Calculated bulk modulus, longitudinal speed of sound and formation energy of crystals that contain sulfur

Calculations with PET-MAD-S 1.6 in UPET 0.3.1 provide the bulk modulus, longitudinal speed of sound and formation energy of 10 crystals that contain sulfur, which are set out in the table below.

| crystal | bulk modulus (GPa) | longitudinal speed of sound (km/s) | formation energy (eV/atom) |
|---|---|---|---|
| Hg6Se5S (P3m1) | 48 | 2.9 | -0.25 |
| Ag2SnSeS2 (Cmc2_1) | 46 | 3.4 | -0.32 |
| AlAuS3 (Cc) | 41 | 3.9 | -0.53 |
| Pb8Te4Se3S (I4/mmm) | 39 | 2.9 | -0.56 |
| ZnHgS2 (P6_3mc) | 63 | 3.9 | -0.59 |
| Na2CdAu4S4 (Ibam) | 33 | 2.4 | -0.62 |
| Cd3Se2S (Immm) | 69 | 4.1 | -0.68 |
| Zn8TeSe2S5 (Pm) | 67 | 4.8 | -0.90 |
| TiNb2MoS8 (Pm) | 76 | 6.1 | -1.06 |
| MgZn2SeS2 (Imm2) | 65 | 5.1 | -1.16 |

Looking across the table, the bulk modulus is mostly higher where the longitudinal speed of sound is higher, even if this does not hold for every pair of crystals. The comparison between AlAuS3 and Hg6Se5S does not fit this picture. The longitudinal speed of sound of AlAuS3 is 3.9 km/s, higher than the 2.9 km/s of Hg6Se5S, but the bulk modulus of AlAuS3 is lower, at 41 GPa compared with 48 GPa. Within this set, TiNb2MoS8 has the highest longitudinal speed of sound, at 6.1 km/s, whereas Na2CdAu4S4 has the lowest longitudinal speed of sound, at 2.4 km/s.